**Computed minimum direct gaps of crystals that contain selenium**

The table lists the minimum direct gaps of 9 crystals that contain selenium, calculated with PBEsol+D3(BJ) in PySCF. The structures are relaxed with PBE+D3(BJ) first and then used as they are. The mean atomic mass does not come from the calculations. It follows directly from the formula.

```
crystal      structure  mean atomic mass (u)  minimum direct gap (eV)
Al4SeS3           P3m1                 35.38                     2.21
Al2SeS            P3m1                 41.25                     2.26
Al4TeSeS2         P3m1                 47.33                     0.87
As4Se3S3            Cm                 63.28                     0.90
ZnSe       zinc blende                 72.18                     1.16
ZnSe          wurtzite                 72.18                     1.19
GaSe          P6_3/mmc                 74.35                     0.66
In2SeS            P3m1                 85.17                     0.36
GaInSe2            R3m                 85.62                     0.18
```

Al2SeS tops the table in minimum direct gap with 2.26 eV. GaInSe2 sits at the bottom with 0.18 eV. The mean atomic mass and the minimum direct gap mostly move in opposite directions across the table. Compare ZnSe (wurtzite) and Al4TeSeS2. The mean atomic mass of ZnSe (wurtzite) is higher, 72.18 u against 47.33 u, yet its minimum direct gap of 1.19 eV is larger than the 0.87 eV of Al4TeSeS2. Crystals that contain aluminium, 3 in all, average 1.78 eV in minimum direct gap, against 0.74 eV for the remainder.